Band gap and lattice parameter c for a set of crystals of space group R-3m that contain oxygen

For 10 crystals of space group R-3m that contain oxygen, the band gap and lattice parameter c were calculated with PBE+U using VASP. The results are given in the table.

```json
[
  {"crystal": "NaYO2", "band gap (eV)": 4.3, "c (Å)": 16.73},
  {"crystal": "NaScO2", "band gap (eV)": 4.0, "c (Å)": 16.42},
  {"crystal": "NaLaO2", "band gap (eV)": 3.9, "c (Å)": 16.86},
  {"crystal": "NaLuO2", "band gap (eV)": 3.6, "c (Å)": 16.71},
  {"crystal": "NaCrO2", "band gap (eV)": 2.9, "c (Å)": 16.09},
  {"crystal": "CoNiO2", "band gap (eV)": 2.8, "c (Å)": 14.62},
  {"crystal": "V2O5", "band gap (eV)": 2.3, "c (Å)": 12.53},
  {"crystal": "CoAgO2", "band gap (eV)": 1.6, "c (Å)": 18.48},
  {"crystal": "CoPtO2", "band gap (eV)": 0.0, "c (Å)": 17.90},
  {"crystal": "MnCoO2", "band gap (eV)": 0.0, "c (Å)": 15.19}
]
```

Within this table, the lattice parameter c cannot be inferred from the band gap. The two show no clear trend. For NaScO2 4.0 eV, NaYO2 4.3 eV, NaLaO2 3.9 eV, the band gap does not vary monotonically with the position of the exchanged element in its group. For the 5 crystals that contain sodium, the mean band gap is 3.7 eV. For the remaining crystals it is 1.3 eV.